Calculated with PBE+U in VASP, the formation energy and band gap on the k-point mesh of 10 crystals that contain cobalt are collected in the table below. Zero stands for any gap under 0.1 eV.

| crystal | formation energy (eV/atom) | gap on the k-point mesh (eV) |
|---|---|---|
| Gd2DyCo7C2 (P6_3/mmc) | -0.19 | 0.0 |
| Cs3K3CoO4 (P6_3mc) | -1.19 | 0.7 |
| Na3CoNiO4 (Cmcm) | -1.45 | 1.9 |
| YFe4Co3O12 (Im-3) | -1.77 | 0.4 |
| Mn2CoWO6 (R3) | -1.98 | 2.2 |
| GaCoAgF6 (P321) | -2.32 | 1.6 |
| BaV3CoO8 (R-3m) | -2.43 | 1.4 |
| K2LiCo3F12 (C2/m) | -2.56 | 1.9 |
| NaMgCoF6 (C2) | -2.94 | 2.0 |
| BaCoNiF6 (Cc) | -2.99 | 3.6 |

Formation energy and band gap on the k-point mesh tend to move in opposite directions here: a larger band gap on the k-point mesh mostly comes with a lower formation energy. Not every pair follows this. For Na3CoNiO4, the band gap on the k-point mesh is larger than for BaV3CoO8 (1.9 eV against 1.4 eV), but the formation energy is higher (-1.45 eV/atom against -2.43 eV/atom). The comparison of Mn2CoWO6 with K2LiCo3F12 gives one more exception. Here Mn2CoWO6 shows the larger band gap on the k-point mesh, 2.2 eV against 1.9 eV, whereas its formation energy of -1.98 eV/atom is higher than the value of -2.56 eV/atom for K2LiCo3F12. The highest formation energy in the table belongs to Gd2DyCo7C2 (-0.19 eV/atom), the lowest to BaCoNiF6 (-2.99 eV/atom).